Tin-doped crystals: computed distance to the site's neighbours, change in volume per atom and substitution energy

Using UPET at the PET-OMAD-S level, we obtain the distance to the site's neighbours, change in volume per atom and substitution energy of 15 tin-doped crystals, listed in the table.

```
crystal     crystal structure                                                               defect  mean distance to neighbours (Å)  change in volume (%)  substitution energy (eV)
La2Sb                  I4/mmm                                           Sn-doped, cell of 30 atoms                           3.3693                   0.3                      0.75
Al4CuPt                  I422                                           Sn-doped, cell of 24 atoms                           3.0565                   2.0                      0.50
InRh                CsCl type                                           Sn-doped, cell of 32 atoms                           2.7285                   0.1                      0.07
In6SbP5                    Cm                                           Sn-doped, cell of 36 atoms                           2.7239                   1.8                      1.35
AlNi                     R-3m                                           Sn-doped, cell of 32 atoms                           2.6749                   2.1                      1.13
InCuSe2                 P-4m2                                           Sn-doped, cell of 32 atoms                           2.6670                   0.6                      0.82
TiS                 NiAs type                                           Sn-doped, cell of 36 atoms                           2.6114                   3.3                      4.55
Cu3BiSe4                I-42m                                           Sn-doped, cell of 32 atoms                           2.6069                  -1.0                     -0.72
RuAs2                    Pnnm                                           Sn-doped, cell of 24 atoms                           2.5997                   1.7                      0.85
AlGa3Sb2P2                 Cm                                           Sn-doped, cell of 32 atoms                           2.5893                   0.0                      0.85
GaP                       R3m  Sn-doped, +1.6% biaxial strain in the (111) plane, cell of 32 atoms                           2.5267                   0.7                      0.63
Ti4CN                    Cmmm                                           Sn-doped, cell of 24 atoms                           2.3465                   1.1                      3.00
Ti2O3                    R-3c                                           Sn-doped, cell of 40 atoms                           2.2963                   2.4                      5.09
ScAlN2                   R-3m                                           Sn-doped, cell of 28 atoms                           2.1704                   2.9                      3.80
AlInCdO4                  R3m                                           Sn-doped, cell of 28 atoms                           2.0414                   3.5                      3.81
```

The largest value of the substitution energy belongs to Sn-doped Ti2O3 (5.09 eV) and the smallest to Sn-doped Cu3BiSe4 (-0.72 eV). The change in volume per atom and the substitution energy tend to move together: where the change in volume per atom is larger, the substitution energy is usually higher too.

A case that does not fit is the comparison of Sn-doped Al4CuPt (change in volume per atom 2.0 %, substitution energy 0.50 eV) with Sn-doped AlGa3Sb2P2 (change in volume per atom 0.0 %, substitution energy 0.85 eV), where the larger change in volume per atom is accompanied by a lower substitution energy. Averaging over the 3 crystals that contain titanium, we obtain a substitution energy of 4.21 eV. The remaining crystals average 1.15 eV.

We treat all defects as neutral and compute their energies for atoms exchanged with the pure elements.